Values of lattice parameter a and density obtained for crystals of space group P6/mmm that contain boron

The following table contains the lattice parameter a and density of 6 crystals of space group P6/mmm that contain boron. These values were obtained by calculation with PBE+SOC, run in VASP 6.6.1.

\begin{tabular}{lrr}
\hline
crystal & a (Å) & density (g/cm³) \\
\hline
YB2 & 3.2948 & 5.064 \\
ScB2 & 3.1446 & 3.660 \\
ZrB2 & 3.1707 & 6.071 \\
LuB2 & 3.2378 & 9.715 \\
HfB2 & 3.1428 & 11.138 \\
TiB2 & 3.0330 & 4.489 \\
\hline
\end{tabular}

- No crystal in the table exceeded YB2 in lattice parameter a (3.2948 Å), and none fell below TiB2 (3.0330 Å).
- Knowing the density of a crystal in this table gave little indication of its lattice parameter a.
- The series TiB2 3.0330 Å, ZrB2 3.1707 Å, HfB2 3.1428 Å differed only in one element, taken from successive rows of the same group, yet the lattice parameter a went up at some steps and down at others.